**Data on densities for crystals of space group P-3m1 that contain antimony**

Calculations with PBE in VASP 6.6.1 give the densities of 11 crystals of space group P-3m1 that contain antimony, collected in the table. The column of mean atomic mass is derived from the formula alone.

\begin{tabular}{lrr}
\hline
crystal & mean atomic mass (u) & density (g/cm³) \\
\hline
Sb2I3 & 124.8 & 4.96 \\
BiSbS4 & 76.5 & 4.61 \\
Sb3Se2 & 104.6 & 6.00 \\
Ba2MgSb2 & 108.5 & 4.50 \\
Al4B3Sb & 32.8 & 3.85 \\
Al3BSb2 & 55.9 & 4.87 \\
Ge2Sb2S & 84.2 & 5.90 \\
Nd2RhSb2 & 127.0 & 7.44 \\
Si3Sb2 & 65.6 & 4.64 \\
Be2BiSb3 & 98.7 & 7.29 \\
Re2Sb3 & 147.5 & 11.77 \\
\hline
\end{tabular}

A higher density mostly goes with a higher mean atomic mass. Compared with Ba2MgSb2, Al3BSb2 has a higher density, 4.87 g/cm³ against 4.50 g/cm³, and nevertheless a lower mean atomic mass, 55.9 u against 108.5 u. Heavier atoms would raise the density of Ba2MgSb2, but they occupy 40.0 Å³ each, compared with 19.1 Å³ in Al3BSb2. The larger volume per atom makes Ba2MgSb2 the less dense of the two.